We calculated the degree of spin polarisation near the Fermi level, net spin moment per atom and density of states near the Fermi level of 13 crystals of space group P4/mmm with LDA, using SIESTA 5.4.2. The values are collected below. All calculations start from structures relaxed with PBE. Only the mean atomic mass is not a calculated value. It is derived from the formula.

| crystal | degree of spin polarisation (%) | mean atomic mass (u) | net moment per atom (μB) | DOS within 0.2 eV of the Fermi level (states/eV per atom) |
|---|---|---|---|---|
| TiNb3Co4 | 5.8 | 70.3 | 0.102 | 1.7 |
| Ca2TiCrO6 | 89.5 | 27.6 | 0.195 | 0.3 |
| BaSrRu2O6 | 10.7 | 52.3 | 0.307 | 0.7 |
| CoMo | 38.3 | 77.4 | 0.618 | 0.9 |
| Co2Pt3Rh | 17.4 | 134.3 | 0.771 | 1.4 |
| MnNi6Pt | 43.1 | 75.3 | 0.850 | 1.6 |
| CoRh | 24.4 | 80.9 | 0.870 | 1.3 |
| FeNiPt2 | 37.7 | 126.2 | 1.027 | 1.2 |
| Mn6SiGe | 59.1 | 53.8 | 1.247 | 1.2 |
| Fe2PdIr | 4.0 | 102.6 | 1.459 | 1.2 |
| Fe6SiGe | 66.1 | 54.5 | 1.553 | 0.9 |
| FePt | 41.6 | 125.5 | 1.634 | 0.7 |
| MnFeNi2 | 27.9 | 57.0 | 1.807 | 1.0 |

In this set, the mean atomic mass does not follow the net spin moment per atom in any clear way. At the two ends of the net spin moment per atom range are MnFeNi2, with 1.807 μB, and TiNb3Co4, with 0.102 μB.